## Computed mean nearest-neighbour distance and energy above the bulk for sheets that contain titanium

I calculated the mean nearest-neighbour distance and energy above the bulk of 15 sheets that contain titanium with PBE+D3(BJ) in VASP, and the table below lists the results.

```
crystal             form  mean nearest-neighbour distance (Å)  energy above the bulk (J/m²)
HfTiTe10    single layer                                 2.86                         0.384
ZrTiAs2Br2  single layer                                 2.59                         0.463
HfTiS4          2 layers                                 2.45                         0.475
TiBrN           2 layers                                 2.20                         0.295
ZrTiN2Cl2       3 layers                                 2.21                         0.282
HfTi3N4Cl4  single layer                                 2.16                         0.268
ZrTiTe2Se2  single layer                                 2.66                         0.527
TiSn3Se8    single layer                                 2.64                         0.397
TiPtTe3S    single layer                                 2.54                         0.573
TiSnF8      single layer                                 1.89                         0.275
HfTiN2Cl2   single layer                                 2.20                         0.267
TiBrO       single layer                                 2.18                         0.333
TiMoSe4     single layer                                 2.53                         0.562
Ti2BrN2F        2 layers                                 2.10                         0.343
ZrTiSeS5    single layer                                 2.34                         0.419
```

The energy above the bulk of TiPtTe3S, 0.573 J/m², is the highest energy above the bulk here, while that of HfTiN2Cl2, 0.267 J/m², is the lowest energy above the bulk. As a rough rule, a larger mean nearest-neighbour distance comes with a higher energy above the bulk in these crystals. HfTiTe10 and TiMoSe4 do not fit the trend: mean nearest-neighbour distance 2.86 Å against 2.53 Å, yet energy above the bulk 0.384 J/m² against 0.562 J/m², so the energy above the bulk of HfTiTe10 is lower.